Effective hole mass and minimum direct gap for a set of crystals that contain aluminium

We consider 6 crystals that contain aluminium. Their effective hole mass and minimum direct gap, given in the table, are results of AM05 calculations carried out in Quantum ESPRESSO. The geometries were not optimized anew: they had been relaxed beforehand with PBE.

| crystal | structure | hole mass (mₑ) | minimum direct gap (eV) |
|---|---|---|---|
| AlIn2AsP2 | P3m1 | 0.139 | 0.749 |
| Al3Ga2As5 | I-4m2 | 0.149 | 0.928 |
| Al4Sb3As | P-43m | 0.160 | 0.844 |
| Al4As3P | Cm | 0.248 | 1.707 |
| Y2AlInN4 | I-4m2 | 0.830 | 1.662 |
| Sc2AlBiO6 | R32 | 3.679 | 1.694 |

A general tendency may be observed here: the larger the effective hole mass, the larger, as a rule, the minimum direct gap. One exception is Al4Sb3As. Its effective hole mass of 0.160 mₑ exceeds the 0.149 mₑ of Al3Ga2As5, while its minimum direct gap, at 0.844 eV, is smaller than that of Al3Ga2As5, at 0.928 eV. The minimum direct gap ranges from 0.749 eV for AlIn2AsP2 to 1.707 eV for Al4As3P.